### Computed distance to the site's neighbours and substitution energy for point defects in crystals that contain strontium

The following table gives distance to the site's neighbours and substitution energy for 10 point defects in crystals that contain strontium. The values were obtained from r2SCAN calculations performed with VASP 6.6.1.

| crystal | crystal structure | defect | mean distance to neighbours (Å) | substitution energy (eV) |
|---|---|---|---|---|
| SrCd | CsCl type | Ba-doped, cell of 32 atoms | 3.56 | 0.034 |
| SrAgAs | P6_3/mmc | Cd-doped, cell of 24 atoms | 2.66 | 0.864 |
| SrYPb6 | Fm-3m | Sn-doped, cell of 32 atoms | 3.45 | 0.062 |
| Sr3Sn2O7 | Cmcm | Nb-doped, cell of 24 atoms | 2.04 | −2.651 |
| SrCl2 | fluorite | Br-doped, cell of 24 atoms | 3.09 | 0.535 |
| SrAlSi | P-6m2 | Bi-doped, cell of 24 atoms | 2.70 | 0.604 |
| SrSnO3 | Imma | Ge-doped, cell of 30 atoms | 1.94 | 0.405 |
| SrSi2 | P4_332 | Ge-doped, cell of 24 atoms | 2.46 | −0.116 |
| Sr5Mg | R32 | La-doped, cell of 24 atoms | 3.99 | 0.435 |
| SrPdP | P6_3/mmc | As-doped, cell of 24 atoms | 2.48 | 0.102 |

Comparing substitution energy with distance to the site's neighbours across the table reveals no clear trend.

The defects considered are neutral. Their energies are given for exchange of atoms with the pure elements.